Results for crystals of space group I4/mmm: density, net spin moment per atom, shear modulus and Debye temperature

We computed the density, net spin moment per atom, shear modulus and Debye temperature of 12 crystals of space group I4/mmm at the PBE level in VASP 6.6.1, and the table gathers the values.

```
crystal,density (g/cm³),net moment per atom (μB),shear modulus (GPa),elastic Debye temperature (K)
Na2NiO2,2.3,0.400,8.0,231.99
Mn2NiPt,10.9,2.191,53.9,309.85
Fe2Ni,8.2,1.881,49.6,364.97
Ni2Pd,9.9,0.536,71.7,386.56
Ni,9.0,0.000,78.3,444.85
FeCo4,8.8,1.817,85.2,466.41
AlFe2W,10.6,0.000,115.6,470.20
Mn,7.9,0.000,89.5,491.72
TiAl2Co2,5.4,0.512,67.6,492.87
Fe,8.6,0.000,118.5,554.95
MnSi2,5.2,0.310,124.3,707.54
CrN,6.2,0.000,147.8,780.54
```

Broadly, where the shear modulus is higher, the Debye temperature is higher too. The trend does not hold for FeCo4 and TiAl2Co2. Although the shear modulus of FeCo4 is higher (85.2 GPa versus 67.6 GPa), its Debye temperature (466.41 K) is lower than that of TiAl2Co2 (492.87 K).